## Crystals of two elements: band gaps

We begin with a table of 8 crystals of two elements and their band gaps. The values come from calculations with B3PW91, carried out in PySCF 2.15.1. These calculations start from structures that had been relaxed with PBE+D3(BJ), not with the method used for the values themselves. We should keep in mind that the mean atomic mass is taken from the formula. It is not a calculated result.

| crystal | structure | band gap (eV) | mean atomic mass (u) |
|---|---|---|---|
| WSe2 | P6_3/mmc | 1.8 | 113.93 |
| InSe | P-6m2 | 1.4 | 96.90 |
| SnSe2 | CdI2 type | 1.3 | 92.22 |
| MoSe2 | P6_3/mmc | 1.7 | 84.63 |
| WS2 | P6_3/mmc | 1.9 | 82.65 |
| InS | P-6m2 | 1.9 | 73.44 |
| GeS2 | P4_2/nmc | 2.5 | 45.58 |
| GeS2 | I-42d | 3.6 | 45.58 |

There is a tendency in the table for the band gap to be smaller where the mean atomic mass is higher. We should not read too much into this tendency. For WSe2 the mean atomic mass is 113.93 u and for SnSe2 it is 92.22 u, so WSe2 has the higher mean atomic mass. Its band gap, however, is larger, at 1.8 eV against 1.3 eV.